## Calculated Debye temperature, density and minimum direct gap for crystals that contain sulfur

The table lists the Debye temperature, density and minimum direct gap of 10 crystals that contain sulfur, calculated with PBEsol in VASP.

| crystal | elastic Debye temperature (K) | density (g/cm³) | minimum direct gap (eV) |
|---|---|---|---|
| Au3AsS3 (R3c) | 139.6 | 8.776 | 1.46 |
| Cs2Pd2PtS4 (Fmmm) | 147.9 | 5.668 | 1.38 |
| CsKS (P4/nmm) | 156.9 | 3.255 | 2.35 |
| AlAgSeS (I2_12_12_1) | 199.8 | 4.584 | 1.48 |
| BaS2 (C2/c) | 203.9 | 3.948 | 1.54 |
| Pb3SeS2 (I4/mmm) | 222.1 | 7.950 | 0.15 |
| ScCuS2 (I-42d) | 223.2 | 3.530 | 1.33 |
| Mg2ZnCdS4 (P3m1) | 292.1 | 3.310 | 1.87 |
| Sr2SeS (P4/mmm) | 297.3 | 4.200 | 2.13 |
| YAgSO (Pmm2) | 325.4 | 5.688 | 1.05 |

For these crystals, knowing the Debye temperature says little about the density. The highest Debye temperature in the table belongs to YAgSO (325.4 K), the lowest to Au3AsS3 (139.6 K).